## Change in volume per atom and distance to the site's neighbours of point defects in crystals that contain phosphorus

Calculations with r2SCAN in the unnamed code gave the change in volume per atom and distance to the site's neighbours of 13 point defects in crystals that contain phosphorus. The table below shows the results.

```
crystal	crystal structure	defect	change in volume (%)	mean distance to neighbours (Å)
In6As5P	P3m1	C-doped, cell of 48 atoms	-2.3	2.24
AlIn5Sb2P4	P3m1	S-doped, cell of 36 atoms	-1.3	2.62
Al2PN	R3m	Ga-doped, cell of 52 atoms	0.0	1.99
Zn3P2	P4_2/nmc	Ga-doped, cell of 40 atoms	0.3	2.43
TaNbP2	Pc	Ge-doped, cell of 32 atoms	0.7	2.59
Na4HgP2	R-3m	Si-doped, cell of 28 atoms	1.3	2.42
AlP	zinc blende	3.7% Te	1.4	2.67
Al5GaAs3P2N	Cm	Sb-doped, cell of 36 atoms	2.3	2.55
CuPN2	I-42d	Ga-doped, cell of 32 atoms	2.4	1.89
Ga3Sb2P	Imm2	20% Te	3.2	2.72
GaP	wurtzite	12.5% Se	3.5	2.57
Mg2PN3	Cmc2_1	25% Sb	11.7	2.52
AuPO4	C2/c	12.5% Se	16.2	2.19
```

No clear link between the change in volume per atom and the distance to the site's neighbours appears in these data. The change in volume per atom of AuPO4 with 12.5% Se is 16.2 %. This is the largest value in the table. The change in volume per atom of C-doped In6As5P is the smallest, at -2.3 %.